For 7 crystals of space group I4/mmm, band gaps were calculated with PBEsol0, using VASP. The table gives the results. All crystals were relaxed with PBEsol first. The mean atomic mass is not a calculated result. It follows from the formula.

| crystal | mean atomic mass (u) | band gap (eV) |
|---|---|---|
| Sr2ScNbO6 | 41 | 4.9 |
| Al2GaN3 | 28 | 4.6 |
| Ba2CaTi4PbO12 | 45 | 3.8 |
| Y2GaN3 | 48 | 2.4 |
| Sc2GaN3 | 34 | 2.1 |
| GaIn2N3 | 57 | 1.9 |
| Bi2SeO2 | 106 | 1.8 |

The band gap ranges from 1.8 eV for Bi2SeO2 to 4.9 eV for Sr2ScNbO6. Sorting by mean atomic mass brings out an inverse trend. A higher mean atomic mass generally means a smaller band gap. Ba2CaTi4PbO12 and Sc2GaN3 go against this. Ba2CaTi4PbO12 has the higher mean atomic mass (45 u against 34 u), yet its band gap is larger: 3.8 eV against 2.1 eV.